For 13 point defects in crystals that contain zinc we ran PBEsol calculations in VASP 6.6.1. The table shows the resulting change in volume per atom and maximum gap near the Fermi level.

| crystal | crystal structure | defect | change in volume (%) | max. gap near the Fermi level (eV) |
|---|---|---|---|---|
| Zn2TeS | R3m | Bi-doped, cell of 28 atoms | 0.2 | 0.23 |
| ZnS | P6_3mc | 5.56% Cl | 2.1 | 1.80 |
| Zn2Cd2TeSe3 | P3m1 | 12.5% Al | −0.1 | 0.43 |
| MgZnO2 | P3m1 | In-doped, −1.5% biaxial strain in the (0001) plane, cell of 36 atoms | 1.7 | 1.27 |
| Zn2SeS | P-4m2 | Cd-doped, cell of 32 atoms | 1.6 | 1.47 |
| MgZnSe2 | Cm | 12.5% N | −8.2 | 1.65 |
| ZnO | wurtzite | Ca-doped, cell of 36 atoms | 2.1 | 0.86 |
| ZnGeN2 | R3m | Bi-doped, cell of 28 atoms | 3.7 | 0.97 |
| ZnSnO3 | C2/m | Bi-doped, cell of 30 atoms | 0.9 | 0.96 |
| MgZnCd4S6 | P3m1 | Hg-doped, cell of 48 atoms | 0.1 | 1.28 |
| Mg6ZnCdO8 | P2/m | 6.25% F | 2.7 | 2.29 |
| Zn8SeS7 | P3m1 | 14.3% Cl | 3.9 | 0.59 |
| ZnCdTe2 | P3m1 | In-doped, cell of 32 atoms | 1.1 | 0.56 |

The largest change in volume per atom in the table belongs to Zn8SeS7 with 14.3% Cl (3.9 %). The smallest change in volume per atom belongs to MgZnSe2 with 12.5% N (−8.2 %). In this table there is no clear relation between change in volume per atom and maximum gap near the Fermi level. Crystals that contain magnesium (4 of them) have a mean change in volume per atom of −0.9 %, whereas the other crystals average 1.7 %.